# Maximum atomic spin moment, degree of spin polarisation near the Fermi level and density of states near the Fermi level of crystals that contain chromium: calculated values

Please find below the maximum atomic spin moment, degree of spin polarisation near the Fermi level and density of states near the Fermi level of 14 crystals that contain chromium, which I calculated with LDA in VASP. For the structures themselves, I relied on an earlier relaxation with PBE. The mean atomic mass follows from the formula alone and was not calculated.

\begin{tabular}{lrrrr}
\hline
crystal & max. spin moment of an atom (μB) & mean atomic mass (u) & degree of spin polarisation (\%) & DOS within 0.2 eV of the Fermi level (states/eV per atom) \\
\hline
MnCrTe2 (Imm2) & 3.628 & 91 & 2 & 0.7 \\
MnCrSe2 (Imm2) & 3.693 & 66 & 6 & 0.7 \\
MnCrS2 (Imm2) & 3.438 & 43 & 6 & 0.9 \\
MnCrTe2 (R3m) & 4.151 & 91 & 20 & 0.9 \\
Nb3Cr2N5 (C2/m) & 2.261 & 45 & 21 & 0.6 \\
CrSb2 (I4/mcm) & 2.011 & 99 & 24 & 0.7 \\
CrSi (P6\_3/mmc) & 1.673 & 40 & 26 & 1.0 \\
CrFeTe2 (Imm2) & 3.180 & 91 & 29 & 1.0 \\
TiCrSe3 (R3c) & 2.410 & 67 & 34 & 0.6 \\
LaCrGe3 (P6\_3/mmc) & 1.386 & 82 & 49 & 0.4 \\
TiCrS3 (R3c) & 2.110 & 39 & 81 & 0.4 \\
NbCrO4 (Cmmm) & 2.687 & 35 & 81 & 0.2 \\
TiCrPb2O6 (P4/mmm) & 1.842 & 61 & 95 & 0.3 \\
CrCuF4 (Cmmm) & 2.939 & 32 & 97 & 0.4 \\
\hline
\end{tabular}

At 97 %, the degree of spin polarisation near the Fermi level of CrCuF4 is the highest in the table. That of MnCrTe2 (Imm2), at 2 %, is the lowest. Crystals with a higher degree of spin polarisation near the Fermi level tend, on the whole, to have a lower density of states near the Fermi level. For CrSi and MnCrTe2 (Imm2) the tendency is reversed. The degree of spin polarisation near the Fermi level is 26 % for CrSi and 2 % for MnCrTe2 (Imm2), while the density of states near the Fermi level is 1.0 states/eV per atom and 0.7 states/eV per atom, so that the density of states near the Fermi level of CrSi is higher despite its higher degree of spin polarisation near the Fermi level. Another exception is CrFeTe2, whose degree of spin polarisation near the Fermi level of 29 % is higher than that of MnCrSe2 (6 %), while its density of states near the Fermi level (1.0 states/eV per atom) is nonetheless higher than the value for MnCrSe2 (0.7 states/eV per atom). Averaged over the 4 crystals that contain manganese, the degree of spin polarisation near the Fermi level is 8 %. For the remaining crystals it is 54 %.